Crystals of space group Pm and their calculated maximum atomic spin moment and formation energy

In a series of VASP 6.6.1 calculations with PBEsol, the maximum atomic spin moment and formation energy were determined for 18 crystals of space group Pm, and the table summarizes the outcome.

```
crystal,max. spin moment of an atom (μB),formation energy (eV/atom)
GdLu4Y3O12,6.779,-3.583
GdYH2O4,6.782,-2.732
LiNbFeBiO6,3.917,-1.908
Zr4HfVN6,0.859,-1.802
Mg3CdCu4O8,0.285,-1.318
Zr3Nb2Cr3N8,2.260,-1.222
Mn4S5O3,2.873,-0.896
Al7Co4NiPt2,0.605,-0.712
Co3IrSi4,0.268,-0.652
VCo4W3P4,0.202,-0.650
Fe3NiB4,0.890,-0.429
V5Ni4Pt4Ge3,0.422,-0.336
VMnSb2Br2,3.207,-0.224
MnFeCoNi6Pd3,3.494,-0.020
Cr2Hg4As3I3,3.774,0.026
Co3Ni3Pt2,1.794,0.037
Mn2Fe2CoNiPt2,2.950,0.087
Co8CuAg2Ir,1.711,0.204
```

Within the table, GdYH2O4 has the largest maximum atomic spin moment, at 6.782 μB, while VCo4W3P4 has the smallest, at 0.202 μB. Across this table, the formation energy and the maximum atomic spin moment show no clear relation to each other. The 5 crystals that contain oxygen have a mean maximum atomic spin moment of 4.127 μB, while the remaining crystals average 1.726 μB.

Calculations of this kind do not show whether all of these crystals can actually be made, and some of them exist only on paper.